**Computed elastic constant C12 and maximum zone-centre phonon frequency without LO shift of crystals of space group P-6m2**

For 14 crystals of space group P-6m2, the table gives the elastic constant C12 and maximum zone-centre phonon frequency without LO shift as calculated with PBE. The calculations were run in the unnamed plane-wave code.

| crystal | C12 (GPa) | max. phonon at Γ, no LO shift (cm⁻¹) |
|---|---|---|
| CuAuSn2 | 69.8 | 213.2 |
| Mn6PtIr | 193.4 | 309.8 |
| Ti4SiGe | 109.6 | 346.1 |
| TaNb2P3 | 110.0 | 387.8 |
| TiWSi2 | 110.1 | 412.2 |
| SiGe | 39.4 | 468.7 |
| TiNb3N4 | 190.6 | 605.1 |
| ScGaIn2O6 | 144.8 | 622.0 |
| GaInAg2O4 | 76.9 | 624.6 |
| HfVN2 | 166.1 | 640.9 |
| Ga2InCuO4 | 80.2 | 681.8 |
| Sc2InCuO4 | 59.7 | 682.6 |
| HfNb3C2N2 | 174.2 | 697.3 |
| Al2InCuO4 | 78.5 | 758.4 |

Mn6PtIr has the highest elastic constant C12 in the table, 193.4 GPa, and SiGe the lowest, 39.4 GPa. The elastic constant C12 does not follow the maximum zone-centre phonon frequency without LO shift in any obvious pattern here. Compare ScGaIn2O6 and GaInAg2O4. Their maximum zone-centre phonon frequencies without LO shift are 622.0 cm⁻¹ and 624.6 cm⁻¹, nearly equal, but their elastic constants C12 are 144.8 GPa and 76.9 GPa. For the 3 crystals that contain nitrogen, the average elastic constant C12 is 177.0 GPa. For all the others it is 97.5 GPa.